## Sheets that contain hafnium: ionisation energy, electron affinity and minimum direct gap

For 12 sheets that contain hafnium, the ionisation energy, electron affinity and minimum direct gap were calculated at the rev-vdW-DF2 level in CP2K. The results are tabulated below. The geometries used were taken from prior relaxations with PBE+D3(BJ).

```json
[
  {"crystal": "ZrHfSe4", "form": "2 layers", "ionisation energy (eV)": 5.7, "electron affinity (eV)": 5.3, "minimum direct gap (eV)": 0.33},
  {"crystal": "HfSe2", "form": "2 layers", "ionisation energy (eV)": 5.7, "electron affinity (eV)": 5.2, "minimum direct gap (eV)": 1.44},
  {"crystal": "ZrHf2Se6", "form": "2 layers", "ionisation energy (eV)": 5.7, "electron affinity (eV)": 5.3, "minimum direct gap (eV)": 0.49},
  {"crystal": "Hf3Se5S", "form": "single layer", "ionisation energy (eV)": 5.8, "electron affinity (eV)": 5.1, "minimum direct gap (eV)": 0.87},
  {"crystal": "ZrHf2Se4S2", "form": "single layer", "ionisation energy (eV)": 5.9, "electron affinity (eV)": 5.3, "minimum direct gap (eV)": 0.65},
  {"crystal": "ZrHf2Ti2S10", "form": "2 layers", "ionisation energy (eV)": 6.4, "electron affinity (eV)": 5.8, "minimum direct gap (eV)": 0.90},
  {"crystal": "Hf3TiS8", "form": "2 layers", "ionisation energy (eV)": 6.4, "electron affinity (eV)": 5.8, "minimum direct gap (eV)": 0.59},
  {"crystal": "HfS2", "form": "single layer", "ionisation energy (eV)": 6.6, "electron affinity (eV)": 5.3, "minimum direct gap (eV)": 2.13},
  {"crystal": "ZrHfS4", "form": "single layer", "ionisation energy (eV)": 6.6, "electron affinity (eV)": 5.5, "minimum direct gap (eV)": 1.14},
  {"crystal": "Zr2HfS6", "form": "2 layers", "ionisation energy (eV)": 6.7, "electron affinity (eV)": 5.6, "minimum direct gap (eV)": 1.19},
  {"crystal": "ZrHfN2Cl2", "form": "2 layers", "ionisation energy (eV)": 6.8, "electron affinity (eV)": 4.8, "minimum direct gap (eV)": 2.33},
  {"crystal": "ZrHfSn2S8", "form": "single layer", "ionisation energy (eV)": 6.8, "electron affinity (eV)": 5.5, "minimum direct gap (eV)": 1.57}
]
```

The upper end of the minimum direct gap range was 2.33 eV, for ZrHfN2Cl2. The lower end was 0.33 eV, for ZrHfSe4. In most cases, the crystals with the larger minimum direct gap also showed the higher ionisation energy.

HfSe2 and Hf3TiS8 went against this trend. HfSe2 had the larger minimum direct gap of the two (1.44 eV against 0.59 eV), yet its ionisation energy was lower: 5.7 eV against 6.4 eV. Averaged over the 5 crystals that contain selenium, the minimum direct gap was 0.76 eV. For the rest it was 1.41 eV.